This table collects calculated lattice parameter a, band gap and density for 8 crystals with the antifluorite structure, obtained with PBE+D3(BJ) as implemented in CP2K 2026.2. Unlike the other columns, the mean atomic mass follows from the formula alone and was not calculated.

| crystal | a (Å) | band gap (eV) | density (g/cm³) | mean atomic mass (u) |
|---|---|---|---|---|
| Li2O | 4.5525 | 5.30 | 2.1 | 10.0 |
| Li2S | 5.6054 | 3.71 | 1.7 | 15.3 |
| Li2Se | 5.8810 | 3.24 | 3.0 | 31.0 |
| In2Au | 6.5885 | 0.00 | 9.9 | 142.2 |
| Mg2Sn | 6.7347 | 0.00 | 3.6 | 55.8 |
| Na2Te | 7.1929 | 2.16 | 3.1 | 57.9 |
| K2S | 7.3678 | 2.50 | 1.8 | 36.8 |
| Rb2S | 7.7289 | 2.06 | 2.9 | 67.7 |

- For Li2O 5.30 eV, Li2S 3.71 eV, Li2Se 3.24 eV, which differ only in one element taken down a group, the band gap drops at each step.
- There is a tendency for the band gap to be smaller where the mean atomic mass is higher.
- For Rb2S and Mg2Sn, the tendency is reversed. Although Rb2S has the higher mean atomic mass (67.7 u against 55.8 u), its band gap of 2.06 eV is larger than that of Mg2Sn, 0.00 eV.
- A mean band gap of 4.08 eV holds for the 3 crystals that contain lithium, against 1.34 eV for all others.